Computed change in volume per atom, distance to the site's neighbours and density of states near the Fermi level for a set of silver-doped crystals

The data set covers 9 silver-doped crystals. For each of them the change in volume per atom, distance to the site's neighbours and density of states near the Fermi level were calculated in the unnamed code with LDA, and the results are listed in the table.

<table>
<tr><th>crystal</th><th>crystal structure</th><th>defect</th><th>change in volume (%)</th><th>mean distance to neighbours (Å)</th><th>DOS within 0.4 eV of the Fermi level (states/eV per atom)</th></tr>
<tr><td>TiCoNiSi6</td><td>I4mm</td><td>Ag-doped, cell of 36 atoms</td><td>2.113</td><td>2.48</td><td>0.30</td></tr>
<tr><td>Co2Ni2Pd</td><td>I4mm</td><td>Ag-doped, cell of 25 atoms</td><td>2.176</td><td>2.59</td><td>1.21</td></tr>
<tr><td>AuSb2</td><td>Pa-3</td><td>Ag-doped, cell of 24 atoms</td><td>−0.038</td><td>2.75</td><td>0.40</td></tr>
<tr><td>Na2Au</td><td>I4/mcm</td><td>Ag-doped, cell of 24 atoms</td><td>−2.693</td><td>3.33</td><td>0.28</td></tr>
<tr><td>Co3Pd</td><td>Pmm2</td><td>Ag-doped, cell of 32 atoms</td><td>0.448</td><td>2.55</td><td>0.95</td></tr>
<tr><td>Ti3IrSi4</td><td>Pm</td><td>Ag-doped, cell of 32 atoms</td><td>1.389</td><td>2.62</td><td>0.55</td></tr>
<tr><td>MgSc4Al2Cd</td><td>R-3m</td><td>Ag-doped, cell of 32 atoms</td><td>−0.438</td><td>2.89</td><td>0.73</td></tr>
<tr><td>MnFeNiPt</td><td>P4mm</td><td>Ag-doped, cell of 32 atoms</td><td>1.429</td><td>2.63</td><td>1.00</td></tr>
<tr><td>AlCu</td><td>C2/m</td><td>Ag-doped, cell of 30 atoms</td><td>1.770</td><td>2.62</td><td>0.18</td></tr>
</table>

- Of all entries, Ag-doped Co2Ni2Pd has the largest change in volume per atom, at 2.176 %, while Ag-doped Na2Au has the smallest change in volume per atom, at −2.693 %.
- In general, the change in volume per atom runs against the distance to the site's neighbours: where the distance to the site's neighbours is larger, the change in volume per atom is usually smaller.
- An example that runs the other way is Ag-doped AlCu, whose distance to the site's neighbours of 2.62 Å is larger than the 2.55 Å of Ag-doped Co3Pd, while its change in volume per atom, 1.770 %, is larger than the 0.448 % found for Ag-doped Co3Pd.
- For the 3 crystals that contain nickel, the mean change in volume per atom comes to 1.906 %, against 0.073 % for the other entries.